# Results for point defects in crystals that contain tungsten: distance to the site's neighbours, density of states near the Fermi level and change in volume per atom

We calculated the distance to the site's neighbours, density of states near the Fermi level and change in volume per atom of 9 point defects in crystals that contain tungsten with r2SCAN, using VASP. The results are collected in the table.

```
crystal    crystal structure                                          defect  mean distance to neighbours (Å)  DOS within 0.4 eV of the Fermi level (states/eV per atom)  change in volume (%)
Hf2WMoO10                 Cm                      Nb-doped, cell of 28 atoms                           2.0094                                                        0.1                −0.358
WGe2                  I4/mmm                      Al-doped, cell of 27 atoms                           2.7180                                                        0.2                −0.181
WMo2C3                 P-6m2                       V-doped, cell of 24 atoms                           2.1730                                                        0.2                −0.900
Ti3WC4                  R-3m                                         8.33% V                           2.1328                                                        0.3                −0.713
NbWC2                  P-6m2                       P-doped, cell of 32 atoms                           2.4035                                                        0.4                 3.149
Nb3W3C5                   Cm                                           20% B                           2.2168                                                        0.4                 1.141
W                        bcc                                        6.25% Nb                           2.7635                                                        0.4                 0.641
W3Mo                    R-3m  20% Cr, +1% biaxial strain in the (0001) plane                           2.7235                                                        0.5                −0.719
TiTaW2                 P-3m1                                        16.7% Hf                           3.0094                                                        0.9                 1.091
```

At the top of the range for distance to the site's neighbours was TiTaW2 with 16.7% Hf with 3.0094 Å. At the bottom was Nb-doped Hf2WMoO10 with 2.0094 Å. On the whole, the density of states near the Fermi level tended to be higher where the distance to the site's neighbours was larger. The trend did not hold for Al-doped WGe2 and Nb3W3C5 with 20% B: Al-doped WGe2 had the larger distance to the site's neighbours (2.7180 Å, against 2.2168 Å for Nb3W3C5 with 20% B), but its density of states near the Fermi level, 0.2 states/eV per atom, was lower than that of Nb3W3C5 with 20% B, 0.4 states/eV per atom. The mean distance to the site's neighbours was 2.2315 Å among the 4 crystals that contain carbon and 2.6448 Å among the rest.